**Effective electron mass, effective hole mass and minimum direct gap for a set of crystals that contain boron**

For 10 crystals that contain boron, effective electron mass, effective hole mass and minimum direct gap were calculated with rev-vdW-DF2 using VASP. The results are given below.

| crystal | structure | electron mass (mₑ) | hole mass (mₑ) | minimum direct gap (eV) |
|---|---|---|---|---|
| B5SbN6 | Cm | 1.017 | 1.250 | 3.179 |
| ScB7N8 | Cmm2 | 0.798 | 2.012 | 2.280 |
| Al2B4P3N3 | Amm2 | 0.636 | 0.602 | 1.311 |
| BP | P6_3/mmc | 0.501 | 0.330 | 0.834 |
| BN | Fmm2 | 0.475 | 0.925 | 4.497 |
| GaB3P2N2 | Cm | 0.449 | 0.415 | 0.489 |
| AlGaBN3 | Cmcm | 0.381 | 0.940 | 2.351 |
| B3SbN2 | P31m | 0.306 | 0.798 | 1.668 |
| B2PN | C2/m | 0.239 | 0.522 | 1.092 |
| Al2B2AsN3 | P-6m2 | 0.158 | 0.160 | 0.626 |

Minimum direct gap and effective hole mass tend to move together here. Crystals with a larger minimum direct gap mostly show a larger effective hole mass. Compared with ScB7N8, BN has a larger minimum direct gap (4.497 eV against 2.280 eV) but a smaller effective hole mass (0.925 mₑ against 2.012 mₑ), contrary to the tendency. Averaged over the 4 entries that contain phosphorus, the minimum direct gap is 0.931 eV, compared with 2.433 eV for the rest. Of all entries, BN shows the largest minimum direct gap (4.497 eV) and GaB3P2N2 the smallest (0.489 eV).